For 8 boron vacancies in crystals that contain boron, the outward shift of the neighbours, defect formation energy, maximum shift of a host atom and density of states near the Fermi level were calculated with PBEsol, using the unnamed code. The values are collected below.

| crystal | crystal structure | defect | mean outward shift of neighbours (Å) | defect formation energy (eV) | max. shift of a host atom (Å) | DOS within 0.4 eV of the Fermi level (states/eV per atom) |
|---|---|---|---|---|---|---|
| TiB2 | P6/mmm | B vacancy, cell of 23 atoms | 0.02 | 3.72 | 0.027 | 0.26 |
| TiNbB2 | Amm2 | B vacancy (site 2 of 2), cell of 27 atoms | 0.15 | 3.53 | 0.150 | 0.47 |
| Lu2AlGaB8 | Amm2 | B vacancy (site 1 of 5), cell of 23 atoms | 0.09 | 2.35 | 0.228 | 0.19 |
| WB4 | Immm | B vacancy, cell of 39 atoms | 0.07 | 2.21 | 0.202 | 0.18 |
| FeNiB2 | Amm2 | B vacancy (site 1 of 2), cell of 23 atoms | −0.04 | 1.04 | 0.080 | 0.47 |
| LaBC | I4mm | B vacancy, cell of 23 atoms | −0.29 | 0.52 | 0.288 | 0.49 |
| MoB2 | P6_3/mmc | B vacancy (site 2 of 3), cell of 47 atoms | −0.05 | 0.50 | 0.054 | 0.29 |
| VMoB4 | Pmmm | B vacancy (site 2 of 2), cell of 23 atoms | −0.03 | −0.28 | 0.045 | 0.39 |

Crystals with a larger outward shift of the neighbours mostly have a higher defect formation energy as well, though not in every case. The B vacancy in Lu2AlGaB8 and the B vacancy in TiB2 go the other way. Although the outward shift of the neighbours of the B vacancy in Lu2AlGaB8 is larger (0.09 Å versus 0.02 Å), its defect formation energy of 2.35 eV is lower than the 3.72 eV found for the B vacancy in TiB2. The tendency also breaks for the B vacancy in VMoB4 and the B vacancy in LaBC. The outward shift of the neighbours is larger for the B vacancy in VMoB4 (−0.03 Å) than for the B vacancy in LaBC (−0.29 Å), yet the defect formation energy is lower for the B vacancy in VMoB4 (−0.28 eV) than for the B vacancy in LaBC (0.52 eV). The highest defect formation energy in the set belongs to the B vacancy in TiB2 at 3.72 eV, the lowest to the B vacancy in VMoB4 at −0.28 eV.